Values of minimum direct gap, ionisation energy and electron affinity for films that contain selenium

Each row holds one of 9 films that contain selenium. The columns give minimum direct gap, ionisation energy and electron affinity. The values come from calculations with HSE06 in VASP. The structures used here come from an earlier relaxation with r2SCAN.

| crystal | crystal structure | film | minimum direct gap (eV) | ionisation energy (eV) | electron affinity (eV) |
|---|---|---|---|---|---|
| RhPSe(001) | P2_13 | 11.6 Å | 0.747 | 5.5 | 4.8 |
| TlCuSe2(110) | I-42d | 8.3 Å | 0.732 | 5.4 | 4.7 |
| In4CdP4Se(11-20) | R3m | 6.3 Å | 1.498 | 5.7 | 4.3 |
| Cd2TeSe(100) | P4/nmm | 4.2 Å | 1.360 | 5.2 | 3.8 |
| SnPbTeSe(100) | P4/nmm | 8.8 Å | 1.168 | 4.7 | 3.7 |
| Sn3TeSeS(11-20) | P3m1 | 8.5 Å | 1.526 | 4.8 | 3.5 |
| Be4CdSe2S3(11-20) | R3m | 5.4 Å | 3.458 | 6.8 | 3.4 |
| SnPb2Se3(100) | Immm | 4.3 Å | 2.171 | 5.1 | 3.1 |
| Zn4SeS3(11-20) | P3m1 | 9.6 Å | 3.473 | 6.6 | 3.1 |

A larger electron affinity mostly goes with a smaller minimum direct gap. This is a tendency, not a strict rule. Compare In4CdP4Se(11-20) with SnPbTeSe(100). The electron affinity of In4CdP4Se(11-20) is larger: 4.3 eV against 3.7 eV. The minimum direct gap of In4CdP4Se(11-20) is larger: 1.498 eV against 1.168 eV. The minimum direct gap ranges from 0.732 eV for TlCuSe2(110) to 3.473 eV for Zn4SeS3(11-20).